# Mean nearest-neighbour distance and band gap of films that contain zinc

Here 11 films that contain zinc appear with their mean nearest-neighbour distance and band gap, each computed with PBE using Quantum ESPRESSO.

| crystal | crystal structure | film | mean nearest-neighbour distance (Å) | band gap (eV) |
|---|---|---|---|---|
| MgZnO2(10-10) | R-3m | 5.3 Å | 1.928 | 1.1 |
| ZnSnN2(11-20) | R3m | 5.1 Å | 1.981 | 0.3 |
| MgZn4CdO6(010) | Cm | 15.1 Å | 1.984 | 1.2 |
| ZnSnO3(100) | C2/m | 19.0 Å | 1.984 | 0.6 |
| ZnS(11-20) | R3m | 9.6 Å | 2.308 | 2.4 |
| Zn5TeSe4(100) | I-4m2 | 6.2 Å | 2.459 | 1.5 |
| ZnNi(110) | P4/mmm | 9.6 Å | 2.489 | 0.0 |
| Zn3CuAg(11-20) | P3m1 | 4.2 Å | 2.542 | 0.0 |
| ZnAg2(0001) | – | 7 Å, Ag at the surface | 2.633 | 0.0 |
| ZnAl2(0001) | – | 7 Å, Al at the surface | 2.633 | 0.0 |
| Zn4CdTe5(100) | I-4m2 | 8.9 Å | 2.655 | 1.6 |

The mean nearest-neighbour distance ranges from 1.928 Å for MgZnO2(10-10) to 2.655 Å for Zn4CdTe5(100). The table reveals no clear link between the mean nearest-neighbour distance and the band gap. Nearly equal mean nearest-neighbour distances, 2.633 Å for ZnAl2(0001) and 2.655 Å for Zn4CdTe5(100), come with band gaps that differ clearly, 0.0 eV and 1.6 eV.